## Films that contain oxygen compared by band gap, electron affinity and ionisation energy

The table below lists the band gap, electron affinity and ionisation energy of 7 films that contain oxygen, calculated with BEEF-vdW in VASP. Before these calculations, all structures were relaxed using HSE06.

| crystal | crystal structure | film | band gap (eV) | electron affinity (eV) | ionisation energy (eV) |
|---|---|---|---|---|---|
| LaZnPO(100) | P4/nmm | 12.0 Å | 1.24 | 2.872 | 4.11 |
| AlCuO2(10-10) | P6_3/mmc | 9.9 Å | 1.51 | 3.584 | 5.09 |
| SnO2(110) | Pbcn | 3.7 Å | 1.87 | 6.062 | 7.93 |
| LaBiTeO2(100) | I4mm | 8.1 Å | 1.39 | 2.745 | 4.13 |
| La2MgHfO6(11-20) | R-3 | 11.4 Å | 3.61 | 2.492 | 6.11 |
| Ba3MoO6(010) | C2/m | 6.0 Å | 2.02 | 2.552 | 4.58 |
| RbReO4(001) | I4_1/a | 9.7 Å | 4.47 | 3.387 | 7.86 |

By and large, band gap increases along with ionisation energy across these crystals. Against the tendency, SnO2(110) shows a higher ionisation energy than La2MgHfO6(11-20) (7.93 eV vs. 6.11 eV), while its band gap is smaller (1.87 eV vs. 3.61 eV). The 3 crystals that contain lanthanum have a mean ionisation energy of 4.78 eV. The others average 6.37 eV.